Worked example: band gaps of crystals that contain oxygen

Here we look at 6 crystals that contain oxygen. Their band gaps, given in the table, come from calculations with r2SCAN carried out in GPAW. Before these calculations, the structures were relaxed with rev-vdW-DF2, a different method. Note that the column for the mean atomic mass comes from the formula alone and not from the calculations.

```
crystal	band gap (eV)	mean atomic mass (u)
SiGeO4 (P-4m2)	3.523	27.45
WSi2GeO8 (I-42m)	1.239	36.72
BaSnCO (P3m1)	0.237	71.01
WTeO (P-6m2)	0.000	109.15
CuO (wurtzite)	0.000	39.77
ZnGe2SnO5 (P3m1)	0.000	45.48
```

For the 3 crystals that contain germanium, the band gap averages 1.587 eV, whereas the remaining crystals have a mean of 0.079 eV. There is a general tendency for the mean atomic mass to be lower in crystals whose band gap is larger, even if not every pair follows it. One exception is BaSnCO compared with CuO. Its band gap of 0.237 eV exceeds the 0.000 eV of CuO, while its mean atomic mass of 71.01 u is higher than the 39.77 u of CuO.